The following table holds results for 10 crystals of space group P2_1/m, namely their shear modulus and bulk modulus. These were computed with PET-MAD-S 1.6 in UPET.

| crystal | shear modulus (GPa) | bulk modulus (GPa) |
|---|---|---|
| Th2BrN2Cl | 41.23 | 63.63 |
| Si5Sn | 46.20 | 77.16 |
| Pt2SiGe | 48.65 | 150.86 |
| SrSeO3 | 28.96 | 58.38 |
| ZrHfTiN3 | 138.63 | 223.13 |
| TaMoAs2 | 66.76 | 137.20 |
| ZrTiSi2 | 93.66 | 133.64 |
| CdAg2Sn | 15.97 | 70.47 |
| ZrTi3Si4 | 92.69 | 134.66 |
| PdPtSiGe | 60.15 | 139.96 |

The two ends of the shear modulus column are ZrHfTiN3, whose value of 138.63 GPa is the highest, and CdAg2Sn, whose value of 15.97 GPa is the lowest. In this table, a higher bulk modulus mostly goes along with a higher shear modulus. One exception is Pt2SiGe compared with ZrTiSi2: its bulk modulus is higher, 150.86 GPa against 133.64 GPa, but its shear modulus of 48.65 GPa is lower than the 93.66 GPa of ZrTiSi2.